### Crystals of space group P-3m1 that contain copper: calculated volume per atom and density

The volume per atom and density of 8 crystals of space group P-3m1 that contain copper have been calculated with LDA, using GPAW. The results are collected in the following table. The mean atomic mass is included for reference and follows from the formula rather than from the calculations.

| crystal | volume per atom (Å³) | mean atomic mass (u) | density (g/cm³) |
|---|---|---|---|
| Al3NiCu2 | 12.041 | 44.5 | 6.13 |
| AlGaCu2O4 | 10.243 | 36.0 | 5.83 |
| CuPtSn2 | 18.607 | 124.0 | 11.07 |
| Mg2CuO3 | 9.026 | 26.7 | 4.91 |
| NaCu2Au2P4 | 18.379 | 74.2 | 6.71 |
| Be2CuAs2 | 13.736 | 46.3 | 5.60 |
| CuAg5Sn6 | 20.924 | 109.6 | 8.70 |
| InCu3 | 13.788 | 76.4 | 9.20 |

For CuAg5Sn6 a volume per atom of 20.924 Å³ was obtained, the largest in the set, and for Mg2CuO3 one of 9.026 Å³, the smallest. Where the mean atomic mass is higher, the volume per atom is mostly larger too. This tendency is not followed by CuPtSn2 and CuAg5Sn6. Although CuPtSn2 has the higher mean atomic mass (124.0 u, compared with 109.6 u for CuAg5Sn6), its volume per atom of 18.607 Å³ is smaller than the 20.924 Å³ of CuAg5Sn6.